Films that contain titanium: calculated density of states near the Fermi level and surface energy

Using PBEsol as implemented in VASP, we computed the density of states near the Fermi level and surface energy of 8 films that contain titanium. The table below summarizes these values.

\begin{tabular}{lrrrr}
\hline
crystal & crystal structure & film & DOS within 0.2 eV of the Fermi level (states/eV per atom) & surface energy (J/m²) \\
\hline
Ti2NbW3C6(010) & C2/m & 9.2 Å & 0.42 & 3.145 \\
ZrTiSi2(100) & P2\_1/m & 10.3 Å & 0.58 & 2.021 \\
ZrTi2N2O(110) & I4mm & 4.4 Å & 0.58 & 1.267 \\
Ti2SeS(100) & Imm2 & 9.9 Å & 0.83 & 1.681 \\
TiS(11-20) & WC type & 9.7 Å & 0.89 & 1.996 \\
Ti2O(11-20) & CdI2 type & 4.4 Å & 0.97 & 2.306 \\
Ti2Ni2SiGe(010) & P2\_1/m & 5.5 Å & 1.19 & 2.630 \\
Ti3Sn(0001) & P6\_3/mmc & 4.7 Å & 1.99 & 1.691 \\
\hline
\end{tabular}

No clear connection between the density of states near the Fermi level and the surface energy emerges from these values. The density of states near the Fermi level ranges from 0.42 states/eV per atom for Ti2NbW3C6(010) up to 1.99 states/eV per atom for Ti3Sn(0001).